# Crystals that contain copper, with computed shear modulus and elastic constant C13

Listed below are the shear modulus and elastic constant C13 of 9 crystals that contain copper. None of the values is taken from experiment: each was calculated with PET-OMat-S, with UPET used for the runs.

| crystal | structure | shear modulus (GPa) | C13 (GPa) |
|---|---|---|---|
| Li4CuAgAs2 | R3m | 25.4 | 22 |
| CoCuPt2 | P-6m2 | 81.3 | 127 |
| TaCu3Se4 | I-42m | 16.9 | 57 |
| Cu4Se3C4SN4 | R3m | 16.6 | 26 |
| NiCu2Ag | I4/mmm | 41.8 | 128 |
| TiCoCu2 | P4mm | 30.6 | 113 |
| Ga4CuIr | I422 | 25.6 | 79 |
| CuAuSn2 | P-6m2 | 24.5 | 51 |
| CoNi4Cu2Pt | P3m1 | 73.1 | 117 |

At one end of the range lies CoCuPt2, whose shear modulus of 81.3 GPa is the highest in the table. At the other end lies Cu4Se3C4SN4, with 16.6 GPa. If the crystals are compared pairwise, the one with the higher shear modulus mostly also has the higher elastic constant C13. Exceptions do occur. For Li4CuAgAs2, a shear modulus of 25.4 GPa is found together with an elastic constant C13 of 22 GPa, and for TaCu3Se4, a shear modulus of 16.9 GPa together with an elastic constant C13 of 57 GPa. Thus Li4CuAgAs2 has the higher shear modulus, but its elastic constant C13 is lower. The table may be divided into the 3 crystals that contain cobalt and the others. The mean shear modulus is 61.7 GPa in the first group and 25.1 GPa in the second. A similar shear modulus does not guarantee a similar elastic constant C13. For Li4CuAgAs2 and Ga4CuIr, the shear modulus is 25.4 GPa and 25.6 GPa, but the elastic constant C13 is 22 GPa and 79 GPa.